# Crystals of three elements: density and mean nearest-neighbour distance

The table below lists density and mean nearest-neighbour distance for 8 crystals of three elements, calculated with SevenNet-0 in SevenNet. Unlike the other columns, the mean atomic mass is taken from the formula rather than calculated.

\begin{tabular}{lrrrr}
\hline
crystal & structure & density (g/cm³) & mean nearest-neighbour distance (Å) & mean atomic mass (u) \\
\hline
Fe2Co5Pt3 & P3m1 & 12.77 & 2.4979 & 99.16 \\
Hf3TiN4 & Pm-3m & 11.76 & 2.2428 & 79.92 \\
Ni3Bi2S2 & C2/m & 8.45 & 2.3354 & 94.02 \\
ZrFe6Ge6 & P6/mmm & 7.95 & 2.5185 & 66.31 \\
CeCo2Si2 & I4/mmm & 6.86 & 2.4518 & 62.83 \\
LaNbO4 & P2\_1/c & 5.60 & 2.0571 & 49.30 \\
BaSrO4 & P4/mmm & 4.99 & 1.8954 & 48.16 \\
MgMnO3 & R-3 & 4.18 & 1.9482 & 25.45 \\
\hline
\end{tabular}

- On the whole, the mean atomic mass rises with the density: where the density is higher, the mean atomic mass is mostly higher too.
- The tendency does not hold for Hf3TiN4 and Ni3Bi2S2. Although Hf3TiN4 has the higher density, 11.76 g/cm³ compared with 8.45 g/cm³, its mean atomic mass of 79.92 u is lower than the 94.02 u of Ni3Bi2S2.
- Ni3Bi2S2 has the heavier atoms, yet it is less dense than Hf3TiN4. The volume per atom settles this: 18.485 Å³ for Ni3Bi2S2 against 11.282 Å³ for Hf3TiN4. Because density is mass per atom over volume per atom, the larger volume is the whole reason.
- Averaged over the 3 crystals that contain oxygen, the density is 4.92 g/cm³. For the rest it is 9.56 g/cm³.
- Of all entries, Fe2Co5Pt3 shows the highest density (12.77 g/cm³) and MgMnO3 the lowest (4.18 g/cm³).